## Calculated longitudinal speed of sound and formation energy for crystals of three elements

The table below lists the longitudinal speed of sound and formation energy of 16 crystals of three elements, all calculated with SevenNet-l3i5 in SevenNet.

```
crystal   structure  longitudinal speed of sound (km/s)  formation energy (eV/atom)
Hg6Sb3As       R-3m                               2.173                       0.174
CrFeTe2        Pmma                               3.594                       0.022
Co3Ni2Pd      P-3m1                               6.158                       0.009
NbCo2Ru      P4/mmm                               5.218                      -0.147
GaNi5As      P4/mmm                               5.238                      -0.277
GaInAs2       P-4m2                               4.098                      -0.282
MnPtGe     P6_3/mmc                               3.286                      -0.335
Al3SbAs2     C222_1                               5.043                      -0.361
Al5CuIr          Cm                               5.214                      -0.425
In5CuSe8      F-43m                               3.530                      -0.472
Al2Pt9Ge      P-3m1                               4.169                      -0.562
LaIrGe       I4_1md                               3.663                      -0.868
Hf3Si3N8         R3                               5.787                      -1.201
GdNbS4         C2/c                               4.636                      -1.313
Ti2N2O       I4/mmm                               8.265                      -1.965
AlAsO4       P3_221                               4.457                      -1.976
```

Of all the crystals listed, Ti2N2O has the highest longitudinal speed of sound (8.265 km/s) and Hg6Sb3As the lowest (2.173 km/s). If we set the longitudinal speed of sound against the formation energy, no clear pattern emerges for these crystals. Compare CrFeTe2 with LaIrGe. The longitudinal speed of sound is almost equal (3.594 km/s against 3.663 km/s), while the formation energy is 0.022 eV/atom for the one and -0.868 eV/atom for the other.